Minimum direct gap and effective hole mass for crystals that contain oxygen

The table lists the minimum direct gap and effective hole mass of 11 crystals that contain oxygen, calculated with PBE+U in SIESTA. The crystal structures were relaxed beforehand with r2SCAN. No calculation is needed for the mean atomic mass, which follows from the formula.

```
crystal           structure  minimum direct gap (eV)  mean atomic mass (u)  hole mass (mₑ)
KScTi2O6               Pmm2                     3.58                 27.58            2.18
KScTi2O6               Amm2                     3.34                 27.58            1.61
SrTiAl2O6             I-42m                     1.87                 28.54            1.04
SrTiAl2O6               R32                     2.01                 28.54            1.39
SrTiAl2O6            P4/mmm                     1.01                 28.54            0.67
SrZrAl2O6             I-42m                     2.82                 32.88            0.99
KScZr2O6               Amm2                     3.64                 36.25            1.81
TaNb2VO10                Pm                     1.49                 41.26            2.20
ScInCu2O4              P2/m                     1.60                 43.86            2.89
KScHf2O6               Amm2                     3.61                 53.70            1.79
PbTiO3     cubic perovskite                     1.96                 60.61            0.44
```

There is no clear relation between the effective hole mass and the minimum direct gap of these crystals. The minimum direct gap is largest for KScZr2O6 (3.64 eV) and smallest for SrTiAl2O6 (P4/mmm) (1.01 eV).